Table of maximum atomic spin moments for 9 crystals of space group P4/mmm. The calculations were done in Quantum ESPRESSO with TPSS. Structures come from an earlier relaxation with PBEsol. Mean atomic mass comes straight from the formula, not from the calculations.

| crystal | max. spin moment of an atom (μB) | mean atomic mass (u) |
|---|---|---|
| FePt | 3.06 | 125 |
| Fe2Ni9Pt | 2.99 | 70 |
| Fe5Ni2Pt3 | 2.98 | 98 |
| FeNi | 2.73 | 57 |
| FeCu | 2.71 | 60 |
| Ba2TiMnO6 | 2.50 | 47 |
| Sr2TiMnO6 | 2.40 | 37 |
| Co2Ni9Pt | 1.87 | 70 |
| Al2CoNi | 0.72 | 43 |

The maximum atomic spin moment runs from 0.72 μB for Al2CoNi up to 3.06 μB for FePt. Roughly speaking, mean atomic mass follows maximum atomic spin moment: a larger maximum atomic spin moment mostly goes with a higher mean atomic mass. FeNi and Co2Ni9Pt don't fit this. The maximum atomic spin moment of FeNi is larger (2.73 μB vs. 1.87 μB), but its mean atomic mass of 57 u is lower than the 70 u of Co2Ni9Pt. The 5 crystals that contain iron have a mean maximum atomic spin moment of 2.89 μB. For the others the mean is 1.87 μB.